**Calculated distance to the site's neighbours and change in volume per atom for nitrogen-doped crystals that contain oxygen**

Listed here are 9 nitrogen-doped crystals that contain oxygen, each with its distance to the site's neighbours and change in volume per atom as calculated in VASP 6.6.1 at the PBEsol level.

| crystal | crystal structure | defect | mean distance to neighbours (Å) | change in volume (%) |
|---|---|---|---|---|
| SiO2 | C2 | N-doped, cell of 24 atoms | 1.70 | 1.3 |
| Sr2NiWO6 | I4/m | N-doped, cell of 30 atoms | 1.87 | -1.0 |
| ZnCuO2 | P3m1 | N-doped, cell of 36 atoms | 1.87 | -0.3 |
| TiO2 | P6_222 | N-doped, cell of 27 atoms | 1.89 | 0.8 |
| CaPd3O4 | Pm-3n | N-doped, cell of 32 atoms | 1.96 | -0.1 |
| TiNbPb2O6 | P4/mmm | N-doped, cell of 30 atoms | 1.97 | 0.1 |
| GaAgO2 | R-3m | N-doped, cell of 28 atoms | 1.97 | 0.0 |
| ZnCdO2 | P3m1 | N-doped, cell of 36 atoms | 2.02 | -0.2 |
| Ti2CO | R-3m | N-doped, cell of 28 atoms | 2.14 | -0.3 |

The change in volume per atom ranges from -1.0 % for N-doped Sr2NiWO6 up to 1.3 % for N-doped SiO2. We could not find any clear connection between the change in volume per atom and the distance to the site's neighbours in these crystals.